The table lists mean nearest-neighbour distance, density and minimum direct gap for 13 crystals of two elements, calculated with WC in Quantum ESPRESSO.

```
crystal  structure  mean nearest-neighbour distance (Å)  density (g/cm³)  minimum direct gap (eV)
CO2          Fd-3m                                1.367             2.32                     4.03
SiO2          Ama2                                1.622             2.15                     5.75
SiO2        P3_121                                1.622             2.58                     6.03
GeO2         Fd-3m                                1.721             2.77                     2.75
GeO2      P4_12_12                                1.743             3.87                     3.53
Si3N4        I-43d                                1.751             3.44                     4.11
Sn3N4        Fd-3m                                2.132             7.31                     0.31
FeSe2         Pnnm                                2.333             7.41                     0.94
RuSi         P2_13                                2.382             8.25                     0.32
Ag2Se        Pn-3m                                2.424             5.58                     1.39
BaF2      fluorite                                2.672             4.95                     6.97
MgTe     rock salt                                2.958             4.87                     2.26
K3Bi         Fm-3m                                3.688             3.51                     0.32
```

There is a general tendency for a larger mean nearest-neighbour distance to go with a higher density. The tendency does not hold for K3Bi and Sn3N4. Although the mean nearest-neighbour distance of K3Bi is larger (3.688 Å compared with 2.132 Å), its density of 3.51 g/cm³ is lower than the 7.31 g/cm³ of Sn3N4.